Data set: crystals of space group Pm that contain fluorine and their lattice parameter c and band gap

This exercise uses calculated data for 6 crystals of space group Pm that contain fluorine. The table gives lattice parameter c and band gap, obtained with PBE in VASP.

\begin{tabular}{lrr}
\hline
crystal & c (Å) & band gap (eV) \\
\hline
MgPt3N3F3 & 7.67 & 0.0 \\
LuSbPNF2 & 8.32 & 0.0 \\
LaLuY2N3F3 & 7.06 & 1.6 \\
La2Y2N3F3 & 7.14 & 2.0 \\
Lu2Y2N3F3 & 6.88 & 2.0 \\
SrCaHf2O4F4 & 6.79 & 4.6 \\
\hline
\end{tabular}

Next we compare the lattice parameter c with the band gap. Crystals with a larger lattice parameter c mostly have a smaller band gap. La2Y2N3F3 and LaLuY2N3F3 run against this tendency. Although La2Y2N3F3 has the larger lattice parameter c (7.14 Å, compared with 7.06 Å for LaLuY2N3F3), its band gap of 2.0 eV is larger than the 1.6 eV of LaLuY2N3F3.

Band gaps calculated with PBE are usually smaller than measured ones.